This table covers 12 crystals of four elements. The mean nearest-neighbour distance, Young's modulus and bulk modulus shown for each were computed with PBEsol, and the runs were done in the unnamed code. These calculations do not settle whether each crystal can be made. A few of them have so far been described only on paper.

```
crystal      structure  mean nearest-neighbour distance (Å)  Young's modulus (GPa)  bulk modulus (GPa)
Cs2ScInBr6       Fm-3m                                2.953                  14.88                18.4
BaZnPdSb2       P4/nmm                                2.884                  71.16                67.1
GeSn2Te2Se2       C2/m                                2.838                  36.64                48.8
La2HS2F          P-6m2                                2.570                 130.51                91.1
Cd5HgSeS5         P31m                                2.532                  45.69                59.3
AlGa5As3P3          Pm                                2.389                 117.00                77.3
Zn3CdSe2S2         R3m                                2.380                  68.97                66.5
HfTaNbN3          I4mm                                2.173                 345.10               311.0
HfTi2Nb3N6        C2/m                                2.131                 418.15               306.8
Sr2VReO6         Fm-3m                                2.086                 254.47               196.4
Al5InAsN5         P3m1                                1.942                 141.21               138.0
SiSnN2O             Cc                                1.739                 118.16                69.6
```

Crystals with a larger mean nearest-neighbour distance mostly have a lower Young's modulus, though the trend is not strict. The trend does not hold for HfTaNbN3 and SiSnN2O. With 2.173 Å against 1.739 Å, HfTaNbN3 has the larger mean nearest-neighbour distance, and still its Young's modulus, at 345.10 GPa, is higher than that of SiSnN2O, at 118.16 GPa. The mean nearest-neighbour distance spans from 1.739 Å for SiSnN2O to 2.953 Å for Cs2ScInBr6.